Crystals that contain gold: Fermi velocities

For 10 crystals that contain gold I calculated the Fermi velocities with r2SCAN+D3(BJ), using GPAW, and collected the results in the table below. Keep in mind that the mean atomic mass comes from the formula, not from the calculations.

```json
[
  {"crystal": "AuCl", "structure": "I4/mmm", "mean Fermi velocity (×10⁵ m/s)": 5.6, "mean atomic mass (u)": 116.21},
  {"crystal": "AuBr", "structure": "rock salt", "mean Fermi velocity (×10⁵ m/s)": 4.1, "mean atomic mass (u)": 138.44},
  {"crystal": "InCu2Au", "structure": "F-43m", "mean Fermi velocity (×10⁵ m/s)": 13.5, "mean atomic mass (u)": 109.72},
  {"crystal": "Li2AuAs", "structure": "Heusler", "mean Fermi velocity (×10⁵ m/s)": 9.0, "mean atomic mass (u)": 71.44},
  {"crystal": "GaAuTeSe", "structure": "R3m", "mean Fermi velocity (×10⁵ m/s)": 4.8, "mean atomic mass (u)": 118.32},
  {"crystal": "Cd2AgAu", "structure": "Heusler", "mean Fermi velocity (×10⁵ m/s)": 15.2, "mean atomic mass (u)": 132.41},
  {"crystal": "AuF", "structure": "I4/mmm", "mean Fermi velocity (×10⁵ m/s)": 2.3, "mean atomic mass (u)": 107.98},
  {"crystal": "MgAu", "structure": "CsCl type", "mean Fermi velocity (×10⁵ m/s)": 14.1, "mean atomic mass (u)": 110.64},
  {"crystal": "Zn2AgAu", "structure": "Heusler", "mean Fermi velocity (×10⁵ m/s)": 15.0, "mean atomic mass (u)": 108.90},
  {"crystal": "LiAu", "structure": "CsCl type", "mean Fermi velocity (×10⁵ m/s)": 11.6, "mean atomic mass (u)": 101.95}
]
```

If you compare the mean atomic mass column with the Fermi velocity column, there is no clear pattern between them in this set.